# Effective electron mass, mean nearest-neighbour distance and band gap calculated for crystals of space group R-3m

The table below gives the effective electron mass, mean nearest-neighbour distance and band gap of 8 crystals of space group R-3m. All values were obtained from PBE+D3(BJ) calculations carried out in CP2K.

| crystal | electron mass (mₑ) | mean nearest-neighbour distance (Å) | band gap (eV) |
|---|---|---|---|
| NaInCl4 | 0.451 | 2.6512 | 1.667 |
| LiBiO2 | 0.359 | 2.3654 | 1.131 |
| CsIF2 | 1.070 | 2.3649 | 2.404 |
| RbIF2 | 1.655 | 2.3165 | 2.404 |
| GaP | 0.264 | 2.2911 | 0.798 |
| KIF2 | 2.456 | 2.2652 | 2.403 |
| NaIF2 | 0.785 | 2.1516 | 2.193 |
| BP | 0.351 | 1.8555 | 0.826 |

Within this set, the band gap does not vary with the mean nearest-neighbour distance in any systematic way. NaInCl4 shows the largest mean nearest-neighbour distance (2.6512 Å) and BP the smallest (1.8555 Å).